## Calculated density and formation energy for crystals that contain scandium

I ran PBEsol calculations in VASP for 14 crystals that contain scandium, and the table collects their density and formation energy.

| crystal | density (g/cm³) | formation energy (eV/atom) |
|---|---|---|
| YSc2AlN4 (P2/m) | 4.8 | -1.6808 |
| CsRbScTlCl6 (F-43m) | 3.5 | -1.9007 |
| Sc2TeO2 (I4/mmm) | 5.2 | -2.8395 |
| ScZr2AgO6 (I-42m) | 5.8 | -2.8129 |
| YSc3Ga2N6 (Cm) | 4.6 | -1.3268 |
| Sc3Al2InN6 (P1) | 5.1 | -1.3676 |
| Sc3GaO6 (R-3) | 4.3 | -3.1342 |
| Y6ScGaN8 (P2/m) | 5.9 | -1.6319 |
| Sc2GaBN4 (Pm) | 4.5 | -1.1635 |
| Sc2CuO4 (R3m) | 4.4 | -2.6046 |
| Y2Sc2AlInAs6 (P2/m) | 5.5 | -0.9118 |
| Sc2CoSiP4 (P-6m2) | 3.2 | -0.2162 |
| YSc3In2N6 (C2/m) | 6.1 | -1.2414 |
| YScO3 (R3) | 4.5 | -3.5658 |

Density does not follow formation energy in any obvious way in these data. Averaged over the 3 crystals that contain indium, the density is 5.6 g/cm³, against 4.6 g/cm³ for the rest.